VASP was used with PBE to calculate density and volume per atom. The calculations cover 9 crystals that contain nitrogen. The table below gives the results. Unlike the other values, the mean atomic mass requires no calculation. The formula determines it.

```
crystal           density (g/cm³)  volume per atom (Å³)  mean atomic mass (u)
ZrTa3N4 (Pm-3m)              12.8                  11.2                  86.3
TiWN2 (P-3m1)                10.8                  10.0                  64.9
GdN (Fmm2)                    9.2                  15.5                  85.6
ZrNb2N3 (Cmmm)                6.9                  12.8                  53.2
Ga2SbN (I-42d)                6.0                  19.0                  68.8
Zn3InN3 (Pm-3m)               5.2                  16.3                  50.4
CrAl3N4 (P4/mmm)              4.5                   8.6                  23.6
Rb2N (F-43m)                  3.2                  31.6                  61.6
Si2N (P2/m)                   3.2                  12.3                  23.4
```

In this table, a higher mean atomic mass tends to go with a higher density. The tendency has exceptions. Compare Rb2N with Zn3InN3. The mean atomic mass is 61.6 u for Rb2N and 50.4 u for Zn3InN3, so it is higher for Rb2N. The density is 3.2 g/cm³ for Rb2N and 5.2 g/cm³ for Zn3InN3, which is lower for Rb2N. More room per atom explains why Rb2N is less dense than Zn3InN3. The volume per atom is 31.6 Å³ for Rb2N and 16.3 Å³ for Zn3InN3. This outweighs the heavier atoms of Rb2N.

Volumes from PBE are usually slightly larger than measured. As a result, the densities are slightly too low.